## Crystals of space group I2_12_12_1: calculated formation energy, lattice parameter b and lattice parameter a

Calculations with VASP 6.6.1 at the PBE level yielded the formation energy, lattice parameter b and lattice parameter a reported below for 12 crystals of space group I2_12_12_1.

```json
[
  {"crystal": "AlAgSeS", "formation energy (eV/atom)": -0.687, "b (Å)": 5.9624, "a (Å)": 5.802},
  {"crystal": "SiSeS", "formation energy (eV/atom)": -0.519, "b (Å)": 5.9340, "a (Å)": 5.693},
  {"crystal": "InCuSeS", "formation energy (eV/atom)": -0.460, "b (Å)": 5.7202, "a (Å)": 5.717},
  {"crystal": "AlInAsP", "formation energy (eV/atom)": -0.389, "b (Å)": 5.8419, "a (Å)": 5.837},
  {"crystal": "InAgTeSe", "formation energy (eV/atom)": -0.347, "b (Å)": 6.4267, "a (Å)": 6.347},
  {"crystal": "SnSeS", "formation energy (eV/atom)": -0.309, "b (Å)": 6.3453, "a (Å)": 6.093},
  {"crystal": "GeSeS", "formation energy (eV/atom)": -0.281, "b (Å)": 6.0629, "a (Å)": 5.804},
  {"crystal": "GaBP2", "formation energy (eV/atom)": -0.253, "b (Å)": 5.1220, "a (Å)": 5.013},
  {"crystal": "GaCuAsBr", "formation energy (eV/atom)": -0.237, "b (Å)": 5.9514, "a (Å)": 5.831},
  {"crystal": "GaInSbAs", "formation energy (eV/atom)": -0.188, "b (Å)": 6.2074, "a (Å)": 6.206},
  {"crystal": "Zn3Sn2PbAs2P4", "formation energy (eV/atom)": -0.131, "b (Å)": 5.8437, "a (Å)": 5.841},
  {"crystal": "GaBSbP", "formation energy (eV/atom)": 0.066, "b (Å)": 5.3386, "a (Å)": 5.298}
]
```

The data do not reveal a clear dependence of the lattice parameter b on the formation energy. The formation energy ranges from −0.687 eV/atom for AlAgSeS to 0.066 eV/atom for GaBSbP. Replacing one element by its heavier group neighbour does not change the formation energy in a consistent direction along the series SiSeS −0.519 eV/atom, GeSeS −0.281 eV/atom, SnSeS −0.309 eV/atom.